This table holds calculated maximum atomic spin moment and gap between filled and empty levels for 7 nitrogen interstitials in crystals that contain nitrogen. The method was LDA, and the program was CP2K 2026.2. Relaxation of the structures was done earlier, with PBEsol.

\begin{tabular}{lrrrr}
\hline
crystal & crystal structure & defect & max. spin moment of an atom (μB) & gap between filled and empty levels (eV) \\
\hline
Si3N4 & P6\_3/m & N interstitial, cell of 29 atoms & 0.458 & 0.5 \\
GaAl3N4 & Pm & N interstitial, cell of 33 atoms & 0.624 & 0.2 \\
ScInN2 & P3m1 & N interstitial, cell of 37 atoms & 0.364 & 0.3 \\
ScGaInN3 & Imm2 & N interstitial, −2.4\% biaxial strain in the (001) plane, cell of 31 atoms & 0.351 & 0.2 \\
Ga2InN3 & I-4m2 & N interstitial, +2\% biaxial strain in the (001) plane, cell of 31 atoms & 0.370 & 0.0 \\
Sc3GaInN5 & Cm & N interstitial, cell of 31 atoms & 0.384 & 0.2 \\
Ge3N4 & I-43d & N interstitial, cell of 29 atoms & 0.452 & 0.0 \\
\hline
\end{tabular}

Of all entries, the N interstitial in GaAl3N4 has the largest maximum atomic spin moment (0.624 μB) and the N interstitial in ScGaInN3 the smallest (0.351 μB). Maximum atomic spin moment and gap between filled and empty levels show no clear relation in this table. For the 4 crystals that contain indium, the maximum atomic spin moment averages 0.367 μB. The remaining crystals average 0.511 μB.